The following table gives the minimum optical phonon frequency, elastic constant C11, Young's modulus and mean nearest-neighbour distance of 8 crystals that contain ruthenium. The values are results of PET-OMat-S calculations carried out in UPET.

| crystal | structure | min. optical phonon at Γ (cm⁻¹) | C11 (GPa) | Young's modulus (GPa) | mean nearest-neighbour distance (Å) |
|---|---|---|---|---|---|
| MnGa2Ru | P4/mmm | 132 | 162 | 124.15 | 2.62 |
| Ti2RuMo | Heusler | 166 | 304 | 155.30 | 2.70 |
| TaRuPb2O6 | Fm-3m | -98 | 290 | 168.07 | 2.17 |
| La2AlRuO6 | R-3 | 94 | 276 | 170.16 | 2.03 |
| Nb3V3Ru2 | R3m | 134 | 299 | 193.70 | 2.66 |
| Al2FeRuO6 | R3 | 166 | 328 | 229.91 | 1.92 |
| Hf2Nb2RuN5 | R3m | 68 | 456 | 292.10 | 2.20 |
| FeRu3 | P6_3/mmc | 107 | 469 | 400.17 | 2.58 |

The Young's modulus and the elastic constant C11 broadly go together: crystals whose Young's modulus is higher mostly have a higher elastic constant C11. The tendency fails for La2AlRuO6 relative to Ti2RuMo: the Young's modulus is higher for La2AlRuO6 (170.16 GPa, as against 155.30 GPa), whereas the elastic constant C11 is lower (276 GPa, as against 304 GPa). The Young's modulus ranges from 124.15 GPa for MnGa2Ru to 400.17 GPa for FeRu3.

Negative values in the list of phonon frequencies stand for imaginary frequencies. A structure showing one or more of these is not stable in the present form.